# Table of maximum gap near the Fermi level and maximum atomic spin moment: nitrogen interstitials

We calculated the maximum gap near the Fermi level and maximum atomic spin moment of 6 nitrogen interstitials with HSE06@PBE in GPAW and give the results in the table. These values rest on structures relaxed earlier with PBEsol.

| crystal | crystal structure | defect | max. gap near the Fermi level (eV) | max. spin moment of an atom (μB) |
|---|---|---|---|---|
| Si5GeN8 | R-3m | N interstitial, cell of 29 atoms | 1.854 | 0.248 |
| AlN | wurtzite | N interstitial, cell of 37 atoms | 1.876 | 0.211 |
| AlBN2 | Pm | N interstitial, cell of 33 atoms | 1.589 | 0.183 |
| Si3N4 | I-43d | N interstitial, cell of 29 atoms | 2.153 | 0.182 |
| HfSi5N8 | I-4 | N interstitial, cell of 29 atoms | 1.948 | 0.144 |
| RbC2N3 | Pbcm | N interstitial, cell of 25 atoms | 2.987 | 0.132 |

The maximum gap near the Fermi level ranges from 1.589 eV for the N interstitial in AlBN2 up to 2.987 eV for the N interstitial in RbC2N3. Sorting by maximum gap near the Fermi level roughly sorts by maximum atomic spin moment as well, but in the opposite direction. Compare the N interstitial in Si5GeN8 and the N interstitial in AlBN2: the maximum gap near the Fermi level is 1.854 eV for the N interstitial in Si5GeN8 and 1.589 eV for the N interstitial in AlBN2, while the maximum atomic spin moment is 0.248 μB and 0.183 μB. So here the larger maximum gap near the Fermi level goes with the larger maximum atomic spin moment.